Listed here are 10 crystals that contain phosphorus with their elastic constant C33, longitudinal speed of sound and maximum zone-centre phonon frequency without LO shift. All values were calculated with PET-MAD-S 1.6 in UPET.

| crystal | C33 (GPa) | longitudinal speed of sound (km/s) | max. phonon at Γ, no LO shift (cm⁻¹) |
|---|---|---|---|
| InB2P3 (R3) | 120.5 | 6.513 | 752.7 |
| Al2InAs2P (I-4m2) | 99.8 | 5.349 | 402.0 |
| Nb4P3C (P3m1) | 302.6 | 6.878 | 582.1 |
| V2PC (P4/mmm) | 477.5 | 8.265 | 503.5 |
| Al5B2As5P2 (R3m) | 192.6 | 6.531 | 623.3 |
| SrPd2AsP (I4mm) | 135.6 | 4.355 | 268.6 |
| B4Sb2AsP (P3m1) | 336.7 | 7.042 | 755.9 |
| GaAuAsP (R3m) | 157.1 | 3.977 | 341.2 |
| GaInP2 (P3m1) | 158.8 | 5.228 | 352.4 |
| Ga5As4P (R3m) | 137.9 | 4.900 | 355.9 |

On the whole, the longitudinal speed of sound follows the elastic constant C33, with a higher elastic constant C33 usually accompanied by a higher longitudinal speed of sound. For GaAuAsP and Al2InAs2P, the tendency is reversed. Although GaAuAsP has the higher elastic constant C33 (157.1 GPa against 99.8 GPa), its longitudinal speed of sound of 3.977 km/s is lower than that of Al2InAs2P, 5.349 km/s. At 477.5 GPa, the elastic constant C33 of V2PC is the highest in the table, while Al2InAs2P has the lowest, 99.8 GPa.